Computed densities of states near the Fermi level across crystals of space group Pm-3n

This table collects calculated densities of states near the Fermi level for 7 crystals of space group Pm-3n, obtained with r2SCAN+rVV10 in VASP 6.6.1. Before these calculations, all structures had been relaxed with r2SCAN. The mean atomic mass requires no calculation beyond the formula itself.

\begin{tabular}{lrr}
\hline
crystal & mean atomic mass (u) & DOS within 0.2 eV of the Fermi level (states/eV per atom) \\
\hline
Ti3Ge & 54 & 1.4 \\
V3Ge & 56 & 1.4 \\
V3Pt & 87 & 1.3 \\
V3Au & 87 & 1.6 \\
Nb3Ge & 88 & 1.3 \\
Nb3Sb & 100 & 0.5 \\
Ta3Ge & 154 & 1.0 \\
\hline
\end{tabular}

The density of states near the Fermi level ranges from 0.5 states/eV per atom for Nb3Sb to 1.6 states/eV per atom for V3Au. As a tendency, density of states near the Fermi level and mean atomic mass move in opposite directions across these crystals.

V3Au has a higher density of states near the Fermi level than Ti3Ge (1.6 states/eV per atom against 1.4 states/eV per atom), yet its mean atomic mass is higher: 87 u against 54 u. For the 3 crystals that contain vanadium, the mean density of states near the Fermi level comes to 1.4 states/eV per atom. The remaining crystals average 1.1 states/eV per atom.